## Summary of maximum atomic spin moment and gap between filled and empty levels in point defects in crystals that contain chlorine

This table covers 8 point defects in crystals that contain chlorine. Their maximum atomic spin moment and gap between filled and empty levels were calculated in GPAW at the r2SCAN level. Prior to these calculations, each structure was relaxed using PBEsol.

| crystal | crystal structure | defect | max. spin moment of an atom (μB) | gap between filled and empty levels (eV) |
|---|---|---|---|---|
| CsNiCl3 | P6_3/mmc | Cs interstitial, cell of 31 atoms | 1.6 | 0.108 |
| AlH6ClO4 | C2/c | Cu interstitial, cell of 49 atoms | 0.2 | 0.697 |
| Li5AgCl6 | P-3m1 | Se-doped, cell of 48 atoms | 0.3 | 0.000 |
| CsCl | CsCl type | Cl interstitial, cell of 33 atoms | 0.3 | 1.059 |
| LiCl | rock salt | Pt-doped, cell of 32 atoms | 0.7 | 1.295 |
| AlGaCl6 | – | Pb-doped, sheet, cell of 32 atoms | 0.2 | 0.335 |
| NaCl | rock salt | Cl vacancy, cell of 53 atoms | 0.0 | 0.802 |
| Cs2PdCl4 | P4/mmm | Pd vacancy, cell of 27 atoms | 0.2 | 0.000 |

In this table, maximum atomic spin moment and gap between filled and empty levels show no clear relation.